**Computed density and minimum direct gap across crystals of space group Pm that contain sulfur**

Below are 14 crystals of space group Pm that contain sulfur with their density and minimum direct gap, as calculated using VASP with rev-vdW-DF2.

```
crystal      density (g/cm³)  minimum direct gap (eV)
Al8Se7S                3.370                     1.17
Ge3SnAsS2Cl            4.499                     0.64
ZrHfSn2S8              4.637                     1.18
Ga8Se7S                4.838                     0.74
Ge8Te2Se3S3            5.100                     0.37
Ge7SnSe6S2             5.168                     0.85
In8Se7S                5.297                     0.23
Mo2SeS3                5.509                     1.47
Sn8Se7S                5.921                     0.69
WMo3Se4S4              6.597                     1.06
Mo4Se7S                6.642                     1.10
HfSeS                  6.838                     0.42
W3MoSeS7               7.192                     1.53
W4Te7S                 9.336                     0.73
```

The largest minimum direct gap in the table belongs to W3MoSeS7 (1.53 eV), the smallest to In8Se7S (0.23 eV). Density and minimum direct gap do not appear to be related in any clear way here. Minimum direct gap decreases at every step of the series Al8Se7S 1.17 eV, Ga8Se7S 0.74 eV, In8Se7S 0.23 eV, where a single element moves down its group.